Overview of Young's modulus, formation energy and Debye temperature in crystals of space group Cm that contain nitrogen

We ran PET-OMat-S calculations in UPET 0.3.1 for 12 crystals of space group Cm that contain nitrogen, and the table shows the resulting Young's modulus, formation energy and Debye temperature.

```
crystal      Young's modulus (GPa)  formation energy (eV/atom)  elastic Debye temperature (K)
GaInAsN                         98                       -0.04                         314.69
GaIn2N3                        173                       -0.12                         437.58
Ga2In3N5                       181                       -0.15                         454.00
Al3Ga3Bi2N4                    121                       -0.30                         353.88
YGa5N6                         183                       -0.61                         502.42
Al4Ga4AsN7                     217                       -0.75                         613.24
YSc2Ga2InN6                    195                       -0.85                         515.81
ScAl3In2N6                     188                       -0.92                         556.18
Sc3GaInN5                      272                       -1.09                         644.13
YScInN3                        247                       -1.13                         567.96
Sc3Al2InN6                     315                       -1.23                         757.95
Y2Sc3AlN6                      267                       -1.67                         681.33
```

- Among the crystals in the table, Sc3Al2InN6 has the highest Debye temperature at 757.95 K, and GaInAsN has the lowest at 314.69 K.
- Crystals with a higher Young's modulus tend to have a higher Debye temperature as well, though not in every case.
- The trend does not hold for YSc2Ga2InN6 and ScAl3In2N6. YSc2Ga2InN6 has a higher Young's modulus than ScAl3In2N6 (195 GPa and 188 GPa). Its Debye temperature of 515.81 K is still lower than the 556.18 K of ScAl3In2N6.
- Grouping the rows helps here: the crystals that contain scandium, 6 in all, have a mean Debye temperature of 620.56 K, and the others have a mean of 445.97 K.